In the table, calculated values of the Fermi velocity, volume per atom, density of states near the Fermi level and formation energy are given for 8 crystals of space group P2/m that contain tungsten. The calculations were performed with VASP 6.6.1 at the PBEsol level.

```
crystal  mean Fermi velocity (×10⁵ m/s)  volume per atom (Å³)  DOS within 0.2 eV of the Fermi level (states/eV per atom)  formation energy (eV/atom)
AgW3                                3.8                  15.9                                                      0.654                      0.4551
Ti3W                                2.3                  16.0                                                      1.434                      0.0035
WMo3                                7.2                  15.5                                                      0.580                     -0.0046
Nb3W                                4.8                  16.9                                                      1.049                     -0.0292
TaNbW2                              5.9                  16.5                                                      0.682                     -0.0615
NbW3                                7.9                  16.1                                                      0.379                     -0.0648
TaW3                                7.8                  16.1                                                      0.348                     -0.0781
TaWMo2                              7.6                  15.9                                                      0.405                     -0.0919
```

A higher Fermi velocity is, in most cases, accompanied by a lower density of states near the Fermi level. A departure from this tendency is seen for Nb3W and AgW3. Although the Fermi velocity of Nb3W (4.8 ×10⁵ m/s) is higher than that of AgW3 (3.8 ×10⁵ m/s), its density of states near the Fermi level is higher, at 1.049 states/eV per atom against 0.654 states/eV per atom. The highest density of states near the Fermi level in the table is found for Ti3W (1.434 states/eV per atom), and the lowest for TaW3 (0.348 states/eV per atom).